Table entries give the density and volume per atom for 16 crystals that contain lithium. These values come from PBE calculations carried out in VASP. Unlike the other columns, the mean atomic mass comes from the formula alone.

| crystal | structure | density (g/cm³) | volume per atom (Å³) | mean atomic mass (u) |
|---|---|---|---|---|
| LiPr3N2 | P-62m | 5.59 | 22.7 | 76 |
| Li3Dy | ReO3 type | 1.70 | 44.9 | 46 |
| LiV | P6_3/mmc | 2.31 | 20.8 | 29 |
| LiV | P4/mmm | 3.41 | 14.1 | 29 |
| LiS4 | P4/mmm | 2.28 | 19.7 | 27 |
| Li3ZrN2 | R-3m | 2.69 | 14.4 | 23 |
| KLi | rock salt | 0.77 | 49.9 | 23 |
| LiCl | Cm | 2.06 | 17.1 | 21 |
| KLiF2 | R-3m | 2.62 | 13.3 | 21 |
| LiAl3O | P3m1 | 2.56 | 13.5 | 21 |
| LiSi2C2 | Cm | 1.92 | 15.1 | 17 |
| LiF | P3_121 | 2.13 | 10.1 | 13 |
| LiBe4 | P-6m2 | 1.00 | 14.2 | 9 |
| LiBe4 | C2/m | 1.63 | 8.8 | 9 |
| Li4HN | P6/mmm | 0.77 | 15.3 | 7 |
| LiH | P4_2/mmc | 0.64 | 10.2 | 4 |

Crystals with a larger volume per atom tend to have a higher mean atomic mass as well. The tendency does not hold for Li4HN and KLiF2. Of the two, Li4HN has the larger volume per atom, at 15.3 Å³ compared with 13.3 Å³. Its mean atomic mass, however, is lower: 7 u compared with 21 u. LiCl and LiV (P4/mmm) likewise do not follow the tendency. With 17.1 Å³, LiCl has a larger volume per atom than LiV (P4/mmm), which reaches 14.1 Å³. The mean atomic mass of LiCl is nonetheless lower, at 21 u against 29 u. The volume per atom ranges from 8.8 Å³ for LiBe4 (C2/m) to 49.9 Å³ for KLi.